## Computed electron affinity and band gap for a set of films with (100) faces

We start with 7 films with (100) faces. Their electron affinity and band gap were calculated with PBE in GPAW 26.7.0, and the table shows the results. Keep in mind that a different method, PBEsol, was used to relax the crystal structures before these calculations were done.

| crystal | crystal structure | film | electron affinity (eV) | band gap (eV) |
|---|---|---|---|---|
| ZrO2(100) | P4_2/nmc | 5.4 Å | 2.129 | 2.548 |
| HfO2(100) | P4_2/nmc | 5.3 Å | 2.037 | 2.541 |
| LiCuBr2(100) | Pmn2_1 | 8.0 Å | 2.975 | 2.135 |
| MgCdSe2(100) | Pmn2_1 | 8.5 Å | 3.948 | 2.062 |
| Rb2S3(100) | Cmc2_1 | 11.0 Å | 3.058 | 1.401 |
| Si5Ge(100) | I-4m2 | 7.7 Å, H-capped | 3.355 | 1.263 |
| Ga3SbAs2(100) | I-4m2 | 8.2 Å | 3.790 | 0.740 |

As a rule, though not without exceptions, the crystals whose band gap is larger have a smaller electron affinity. MgCdSe2(100) and Si5Ge(100) are an example that does not fit. Although the band gap of MgCdSe2(100) is larger (2.062 eV, versus 1.263 eV for Si5Ge(100)), its electron affinity is larger (3.948 eV, versus 3.355 eV).